The table below lists the electron affinity and band gap of 12 films that contain aluminium. All values were calculated with r2SCAN in GPAW. Before these calculations, the structures were relaxed with PBE.

```
crystal,crystal structure,film,electron affinity (eV),band gap (eV)
AlGa2N3(010),Imm2,9.5 Å,3.69,2.430
GaAlAs2(100),Pmn2_1,8.1 Å,3.78,1.866
Al3GaAs3P(010),Cm,10.0 Å,4.43,1.169
AlIn4As5(010),Cm,6.5 Å,4.50,0.743
AlGaSbP(11-20),P3m1,8.3 Å,3.84,1.471
GaAlP2(010),Pmc2_1,13.4 Å,4.06,1.695
AlGa2As2P(11-20),P3m1,4.0 Å,3.62,2.145
AlGa2In3As3P3(10-10),P31m,18.5 Å,3.94,1.070
Al4GaP5(100),I-4,17.4 Å,4.64,1.173
Al5As2P3(100),Imm2,5.9 Å,5.09,0.579
AlP(11-20),wurtzite,3.9 Å,3.66,2.561
AlGa5N6(10-10),P31m,9.6 Å,3.78,2.384
```

A tendency was apparent for the electron affinity to be smaller in crystals whose band gap was larger. An exception to this tendency was AlGa2N3(010): its band gap was larger than that of AlGa2As2P(11-20) (2.430 eV against 2.145 eV), yet its electron affinity was larger (3.69 eV against 3.62 eV).

Of the crystals in the table, AlP(11-20) had the largest band gap, at 2.561 eV, and Al5As2P3(100) the smallest, at 0.579 eV. Separating the 6 crystals that contain arsenic from the others gave a mean band gap of 1.262 eV for the former and 1.952 eV for the latter.